The table summarizes the band gaps computed for 10 crystals that contain gallium, using the PBEsol method as implemented in SIESTA. The crystal structures were not relaxed in these calculations but taken from a prior relaxation with PBE. Unlike the other quantities, the mean atomic mass is fixed by the chemical formula and requires no calculation.

```json
[
  {"crystal": "LaGaO3 (R-3c)", "band gap (eV)": 3.20, "mean atomic mass (u)": 51},
  {"crystal": "Mg2Ga3InO8 (R-3m)", "band gap (eV)": 2.42, "mean atomic mass (u)": 36},
  {"crystal": "Al4GaInN6 (Cm)", "band gap (eV)": 2.40, "mean atomic mass (u)": 31},
  {"crystal": "Ga2S3 (Cc)", "band gap (eV)": 1.54, "mean atomic mass (u)": 47},
  {"crystal": "Ga5As4P (I-4m2)", "band gap (eV)": 0.39, "mean atomic mass (u)": 68},
  {"crystal": "Ga3AlAs4 (P3m1)", "band gap (eV)": 0.39, "mean atomic mass (u)": 67},
  {"crystal": "Zr6GaSn (P-6m2)", "band gap (eV)": 0.00, "mean atomic mass (u)": 92},
  {"crystal": "Al2GaAs3 (Cmcm)", "band gap (eV)": 0.00, "mean atomic mass (u)": 58},
  {"crystal": "Ga2In2Sb3As (Pmm2)", "band gap (eV)": 0.00, "mean atomic mass (u)": 101},
  {"crystal": "GaAuGeTe4 (Ama2)", "band gap (eV)": 0.00, "mean atomic mass (u)": 121}
]
```

Crystals with a larger band gap tend to show a lower mean atomic mass. An exception is provided by LaGaO3 and Al4GaInN6: LaGaO3 has the larger band gap (3.20 eV against 2.40 eV), yet its mean atomic mass is higher (51 u against 31 u). The 4 crystals that contain arsenic show a mean band gap of 0.20 eV, compared with 1.59 eV for the remaining ones.